Density, mean nearest-neighbour distance and formation energy of crystals that contain cobalt

For 15 crystals that contain cobalt, the following table gives the density, mean nearest-neighbour distance and formation energy as calculated with PBE in VASP.

\begin{tabular}{lrrrr}
\hline
crystal & structure & density (g/cm³) & mean nearest-neighbour distance (Å) & formation energy (eV/atom) \\
\hline
Co2NiW3 & P-3m1 & 15.1 & 2.4977 & 0.084 \\
Ta7Co6 & R-3m & 14.4 & 2.5573 & -0.255 \\
Hf2CoP & P2\_1/m & 11.5 & 2.4693 & -0.936 \\
CoNi2Cu4Pt & P4mm & 10.8 & 2.4805 & 0.077 \\
Fe3Co2Pt & P2/m & 10.8 & 2.4490 & -0.070 \\
LaYCo6Sn4 & P6/mmm & 8.2 & 2.6631 & -0.140 \\
Cd2CoNiSb8 & P-1 & 7.4 & 2.6032 & 0.007 \\
MnCoB2 & I-4m2 & 7.0 & 1.9616 & -0.433 \\
TiAlCoCu & P4mm & 6.2 & 2.5229 & -0.355 \\
Al3Co2Ag & Cm & 6.2 & 2.4630 & -0.223 \\
CoNi2PtSi8 & Cm & 5.9 & 2.3403 & -0.411 \\
CoPd2Si6 & P-3m1 & 5.4 & 2.3843 & -0.288 \\
ZrTiCo2O6 & R3 & 5.3 & 1.9853 & -2.159 \\
Co3RuSi8 & Pm-3m & 5.2 & 2.3405 & -0.399 \\
CoPO3 & P4mm & 4.4 & 1.8654 & -0.534 \\
\hline
\end{tabular}

- If you sort the crystals by formation energy, the mean nearest-neighbour distance generally climbs along with it, if not at every single step.
- Fe3Co2Pt goes against this: its formation energy is higher than that of TiAlCoCu (-0.070 eV/atom against -0.355 eV/atom), yet its mean nearest-neighbour distance is smaller (2.4490 Å against 2.5229 Å).
- Looking down the formation energy column, the largest value belongs to Co2NiW3 (0.084 eV/atom) and the smallest to ZrTiCo2O6 (-2.159 eV/atom).